Crystals of space group I-42m: heat capacity at 300 K and mean nearest-neighbour distance

I ran PBEsol calculations in VASP 6.6.1 on 6 crystals of space group I-42m to get their heat capacity at 300 K and mean nearest-neighbour distance. The table gives the results.

```
crystal      isobaric heat capacity at 300 K (J/(K·mol of atoms))  mean nearest-neighbour distance (Å)
Na4Mg3ZnAs4                                                 24.21                                 2.75
CdCu2SiTe4                                                  23.86                                 2.58
Ga4SbAs3                                                    23.50                                 2.48
Al4SbAs3                                                    22.32                                 2.49
Cs3TaO8                                                     21.25                                 1.90
Rb3NbO8                                                     21.20                                 1.86
```

There is a tendency for the heat capacity at 300 K to be higher in crystals whose mean nearest-neighbour distance is larger, but it does not hold for every pair. An exception I find is Al4SbAs3, whose mean nearest-neighbour distance (2.49 Å) is larger than that of Ga4SbAs3 (2.48 Å) while its heat capacity at 300 K (22.32 J/(K·mol of atoms)) is lower than that of Ga4SbAs3 (23.50 J/(K·mol of atoms)).